In the table below are the mean nearest-neighbour distance and density of states near the Fermi level of 8 films that contain tantalum. These values were not taken from elsewhere but calculated by us with PBE in GPAW.

```
crystal	crystal structure	film	mean nearest-neighbour distance (Å)	DOS within 0.2 eV of the Fermi level (states/eV per atom)
TiTaSiGe(100)	Pmn2_1	5.2 Å	2.529	0.9
TaMo2As3(001)	–	10 Å, Ta at the surface	2.524	0.8
Ta2Nb3C5(001)	–	11 Å, Ta at the surface	2.178	0.4
TaP(11-20)	WC type	10.0 Å	2.505	0.5
Ta2Ni(101)	I4/mcm	9.6 Å	2.544	1.1
Ta5Nb5Si3Ge2(11-20)	–	8 Å, Ge at the surface	2.514	0.8
Ta7V2B6(100)	–	9 Å, V at the surface	2.148	0.6
Ta2VC3(001)	Immm	18.6 Å	2.154	0.5
```

The density of states near the Fermi level ranges from 0.4 states/eV per atom for Ta2Nb3C5(001) up to 1.1 states/eV per atom for Ta2Ni(101). There is a general tendency for the mean nearest-neighbour distance to be larger where the density of states near the Fermi level is higher, even if not every crystal follows it. The comparison between Ta7V2B6(100) and Ta2Nb3C5(001) runs the other way. Although the density of states near the Fermi level of Ta7V2B6(100) is higher, at 0.6 states/eV per atom against 0.4 states/eV per atom, its mean nearest-neighbour distance is smaller, at 2.148 Å against 2.178 Å.